# Table: density and mean nearest-neighbour distance of crystals of space group R-3m

For 8 crystals of space group R-3m, we calculated the density and mean nearest-neighbour distance with LDA, using VASP. The results are collected in the following table. The mean atomic mass is taken from the formula of each crystal rather than from the calculations.

```json
[
  {"crystal": "Bi", "density (g/cm³)": 10.32, "mean atomic mass (u)": 209, "mean nearest-neighbour distance (Å)": 3.06},
  {"crystal": "Sb2Te3", "density (g/cm³)": 6.73, "mean atomic mass (u)": 125, "mean nearest-neighbour distance (Å)": 3.02},
  {"crystal": "DyAs", "density (g/cm³)": 8.61, "mean atomic mass (u)": 119, "mean nearest-neighbour distance (Å)": 2.84},
  {"crystal": "GaAs", "density (g/cm³)": 5.36, "mean atomic mass (u)": 72, "mean nearest-neighbour distance (Å)": 2.43},
  {"crystal": "TiMo", "density (g/cm³)": 7.81, "mean atomic mass (u)": 72, "mean nearest-neighbour distance (Å)": 2.63},
  {"crystal": "MgIn", "density (g/cm³)": 5.22, "mean atomic mass (u)": 70, "mean nearest-neighbour distance (Å)": 3.03},
  {"crystal": "Zr6TiN7", "density (g/cm³)": 7.29, "mean atomic mass (u)": 50, "mean nearest-neighbour distance (Å)": 2.23},
  {"crystal": "SiB4", "density (g/cm³)": 2.65, "mean atomic mass (u)": 14, "mean nearest-neighbour distance (Å)": 1.83}
]
```

In most cases, the crystal with the higher mean atomic mass also has the larger mean nearest-neighbour distance. DyAs and MgIn go against this tendency. With a mean atomic mass of 119 u, DyAs is above MgIn (70 u), while the mean nearest-neighbour distance of DyAs, 2.84 Å, is smaller than that of MgIn, 3.03 Å. The mean nearest-neighbour distance is largest for Bi (3.06 Å) and smallest for SiB4 (1.83 Å).